**The formation energy and density of states near the Fermi level of crystals of space group I4/mmm that contain phosphorus from calculations**

In this section we compare 7 crystals of space group I4/mmm that contain phosphorus. With PBE in Quantum ESPRESSO, we calculate their formation energy and density of states near the Fermi level, which the table lists. The formula of each crystal fixes its mean atomic mass, so this column is not a result of the calculations.

```
crystal  formation energy (eV/atom)  DOS within 0.2 eV of the Fermi level (states/eV per atom)  mean atomic mass (u)
Pb4P                           0.10                                                        0.4                   172
In3Sb2P                        0.06                                                        0.6                   103
Ga3Sb2P                        0.07                                                        0.5                    81
CaAg2P2                       -0.40                                                        0.4                    64
Al3Sb2P                       -0.02                                                        0.5                    59
YNi2P2C                       -0.60                                                        0.5                    47
LiCu2P2                       -0.34                                                        0.2                    39
```

The mean atomic mass and the formation energy mostly rise together: a higher mean atomic mass usually comes with a higher formation energy. The trend breaks for In3Sb2P and Ga3Sb2P. Although the mean atomic mass of In3Sb2P is higher (103 u, compared with 81 u for Ga3Sb2P), the formation energy of In3Sb2P is lower (0.06 eV/atom, compared with 0.07 eV/atom). Taking the 3 crystals that contain antimony as one group, we obtain a mean formation energy of 0.04 eV/atom. The other crystals give -0.31 eV/atom. At 0.10 eV/atom, the formation energy of Pb4P is the highest formation energy in the table. The lowest formation energy belongs to YNi2P2C, with -0.60 eV/atom. The formation energy does not move steadily in either direction through the series Al3Sb2P -0.02 eV/atom, Ga3Sb2P 0.07 eV/atom, In3Sb2P 0.06 eV/atom, in which one element moves down its group.